This table collects elastic constant C33, density and elastic constant C12 for 16 crystals of four elements, each calculated with MACE-MPA-0 in MACE.

```
crystal             C33 (GPa)  density (g/cm³)  C12 (GPa)
AlInBN3 (P3m1)          387.3              5.1    6997.57
ZrTiMoN3 (I4mm)         324.8              7.0     253.39
FeCoNi5Pd (P4/mmm)      298.3              9.1     163.48
Ni6SiGeSn (P-6)         142.7              8.3     138.42
Ta2Ni3Ru2Si8 (R3m)      254.9              7.1     127.00
ZrRuSn2O6 (R3m)         163.3              6.2     107.86
KLaTa2O6 (P4/mmm)       365.7              7.9     107.60
Ba2NbRuO6 (P4/mmm)      219.7              6.7     105.00
Zn4CdNiAu2 (R-3m)       138.4             11.0      94.72
HfZn4SiO8 (I-4)         134.4              5.5      94.05
Sr2FeNiO6 (P4/mmm)      194.9              5.4      82.94
MgZnSi2Sb4 (I-4)         58.4              4.4      40.85
MgZnGe2Sb4 (I-4)         52.8              4.9      40.49
AlGa4In3As8 (R3m)       110.7              5.0      39.17
KAlGeO4 (P6_3)          159.8              3.0      28.19
RbCaInP2 (P-4m2)         43.7              2.9      18.16
```

As a rule, the entries with a higher elastic constant C12 are also those with a higher density. The trend does not hold for AlInBN3 and Zn4CdNiAu2. Although the elastic constant C12 of AlInBN3 is higher (6997.57 GPa versus 94.72 GPa), its density is lower (5.1 g/cm³ versus 11.0 g/cm³). Of all entries, Zn4CdNiAu2 has the highest density (11.0 g/cm³) and RbCaInP2 the lowest (2.9 g/cm³).